The table below lists the density of states near the Fermi level and work function of 7 films with (100) faces, calculated with vdW-DF-C09 in SIESTA. Prior to these calculations, the crystal structures were relaxed with PBE.

| crystal | crystal structure | film | DOS within 0.2 eV of the Fermi level (states/eV per atom) | work function (eV) |
|---|---|---|---|---|
| RuWN(100) | P4/nmm | 4.2 Å | 0.71 | 4.5 |
| ZrHfSi4(100) | Pmma | 3.7 Å | 0.59 | 4.1 |
| TaNbN2(100) | Imm2 | 8.9 Å | 0.54 | 4.0 |
| Co2Cu4Ag(100) | C2/m | 10.5 Å | 0.78 | 4.6 |
| Ti2Si3Ge(100) | C2 | 6.4 Å | 0.64 | 4.2 |
| Co6Pd(100) | C2/m | 8.4 Å | 1.12 | 4.4 |
| Al4CuRu(100) | I422 | 12.0 Å | 0.51 | 4.1 |

Crystals with a higher density of states near the Fermi level tend to have a larger work function as well, although the relation is not strict. TaNbN2(100) departs from this tendency: its density of states near the Fermi level is higher than that of Al4CuRu(100) (0.54 states/eV per atom against 0.51 states/eV per atom), yet its work function is smaller (4.0 eV against 4.1 eV). Among these crystals, the work function is largest for Co2Cu4Ag(100) (4.6 eV) and smallest for TaNbN2(100) (4.0 eV).